### Density of states near the Fermi level and net spin moment per atom, computed for crystals of three elements

Below you'll find the density of states near the Fermi level and net spin moment per atom of 16 crystals of three elements. Everything was calculated in VASP at the rSCAN level. All structures had already been relaxed with PBE before these calculations. The mean atomic mass is fixed by the formula alone and isn't an output of the calculations.

| crystal | structure | mean atomic mass (u) | DOS within 0.2 eV of the Fermi level (states/eV per atom) | net moment per atom (μB) |
|---|---|---|---|---|
| Ni4PdPt | R-3m | 89.38 | 1.4 | 0.6 |
| CoNi2Pt | P4mm | 92.85 | 1.1 | 0.9 |
| PrAlSn | I4_1md | 95.53 | 1.1 | 0.8 |
| Co2NiPt | I4/mmm | 92.91 | 0.8 | 1.3 |
| Zr2TiAl | Heusler | 64.32 | 0.7 | 0.6 |
| Fe3Co2Pt | Cmmm | 80.08 | 0.7 | 2.2 |
| Fe2Co3Pt3 | P-4m2 | 109.22 | 0.6 | 1.6 |
| CrSbN | P4/nmm | 62.59 | 0.5 | 0.2 |
| Li2CrTe2 | P-4m2 | 64.22 | 0.4 | 0.8 |
| MnAlAu2 | Heusler | 118.97 | 0.4 | 1.0 |
| Co3InN | Pm-3m | 61.13 | 0.4 | 0.7 |
| GaCuO2 | P3m1 | 41.32 | 0.3 | 0.1 |
| VCrO4 | Cmmm | 27.82 | 0.3 | 0.5 |
| SrRuO3 | I4/mcm | 47.34 | 0.3 | 0.4 |
| SrRuO3 | Imma | 47.34 | 0.3 | 0.4 |
| CaRuO3 | cubic perovskite | 37.83 | 0.2 | 0.4 |

Fe3Co2Pt has the largest net spin moment per atom here, 2.2 μB. At the other end is GaCuO2, with 0.1 μB. In most cases, a crystal with a higher mean atomic mass also has a larger net spin moment per atom. PrAlSn and Fe3Co2Pt don't follow the trend. The mean atomic mass of PrAlSn is 95.53 u, that of Fe3Co2Pt 80.08 u, yet PrAlSn has the smaller net spin moment per atom: 0.8 μB against 2.2 μB. Averaged over the 5 crystals that contain cobalt, net spin moment per atom comes to 1.3 μB. For all the others it's 0.5 μB.